Table of elastic constant C33 and lattice parameter a for crystals of space group R-3 that contain selenium

The table lists the elastic constant C33 and lattice parameter a of 12 crystals of space group R-3 that contain selenium, as calculated with PET-OMAD-S in UPET.

```
crystal     C33 (GPa)   a (Å)
Sb3Se8             52  9.8025
AlInSe3           111  6.6246
Mg6WSeO12         226  8.5093
La2ZnNiSe6         72  7.3452
MgGeSe3            84  6.5301
MgSiSe3           104  6.3647
Li2NbSbSe6         77  6.4896
LiBi6Se8           69  8.8801
Li2TaNbSe6        105  6.4267
Mo6SbSe8          201  9.4286
LiW6Se8           132  9.5709
MgTiSe3            94  6.4737
```

Mg6WSeO12 has the highest elastic constant C33 of the table, 226 GPa, and Sb3Se8 the lowest, 52 GPa. For these crystals, the elastic constant C33 shows no clear dependence on the lattice parameter a.